## Calculated gap between filled and empty levels, outward shift of the neighbours and maximum shift of a host atom for magnesium vacancies in crystals that contain selenium

The rows hold 9 magnesium vacancies in crystals that contain selenium. Their gap between filled and empty levels, outward shift of the neighbours and maximum shift of a host atom are calculated values, obtained with r2SCAN in VASP 6.6.1.

| crystal | crystal structure | defect | gap between filled and empty levels (eV) | mean outward shift of neighbours (Å) | max. shift of a host atom (Å) |
|---|---|---|---|---|---|
| MgSe | rock salt | Mg vacancy, cell of 31 atoms | 0.000 | 0.06 | 0.064 |
| MgPb3Se4 | R-3m | Mg vacancy, cell of 31 atoms | 0.000 | 0.14 | 0.152 |
| Mg4CdSe5 | R3m | Mg vacancy (site 3 of 4), cell of 29 atoms | 0.000 | 0.03 | 0.045 |
| Mg4TeSe3 | P-43m | Mg vacancy, cell of 31 atoms | 0.000 | -0.08 | 0.431 |
| MgSn2Se2S | P-3m1 | Mg vacancy, cell of 23 atoms | 0.349 | 0.17 | 0.310 |
| Mg2SeS | R3m | Mg vacancy (next to 1 S and 3 Se), cell of 31 atoms | 0.434 | 0.17 | 0.268 |
| Mg2TeSe | Pmn2_1 | Mg vacancy (next to 1 Se and 3 Te), cell of 31 atoms | 0.864 | -0.31 | 0.766 |
| Mg3Te2Se | I-4m2 | Mg vacancy (next to 2 Se and 2 Te), cell of 29 atoms | 1.129 | -0.30 | 0.811 |
| MgSe2O5 | Pbcn | Mg vacancy, cell of 31 atoms | 2.081 | 0.16 | 1.147 |

Gap between filled and empty levels and maximum shift of a host atom go together, as a rule. A larger gap between filled and empty levels mostly comes with a larger maximum shift of a host atom. Exceptions exist. Take the Mg vacancy in Mg2SeS: its gap between filled and empty levels, 0.434 eV, is larger than that of the Mg vacancy in Mg4TeSe3, 0.000 eV. Yet its maximum shift of a host atom, 0.268 Å, is smaller than that of the Mg vacancy in Mg4TeSe3, 0.431 Å.